## Calculated layer spacing, band gap and effective electron mass of sheets that contain oxygen

Listed below are the layer spacing, band gap and effective electron mass of 7 sheets that contain oxygen. All values were calculated at the PBE+D3(BJ) level, with GPAW 26.7.0 used throughout.

```
crystal         form  layer spacing (Å)  band gap (eV)  electron mass (mₑ)
PtO2        2 layers              4.221          1.520                1.11
NiO2        4 layers              4.449          0.923                0.85
WMoO4       2 layers              5.018          0.963                0.44
Ta2BiPS4O4  2 layers              5.237          1.885                0.66
Ge2CO2      4 layers              6.230          1.470                0.28
Sb2IBrO2    2 layers              8.669          1.070                0.22
InBrO       2 layers              8.703          2.248                0.30
```

A larger layer spacing is, in most cases, accompanied by a smaller effective electron mass. Ta2BiPS4O4 goes against this: its layer spacing is larger than that of WMoO4 (5.237 Å against 5.018 Å), yet its effective electron mass is larger (0.66 mₑ against 0.44 mₑ). Of all entries, InBrO has the largest layer spacing and PtO2 the smallest, with 8.703 Å and 4.221 Å respectively.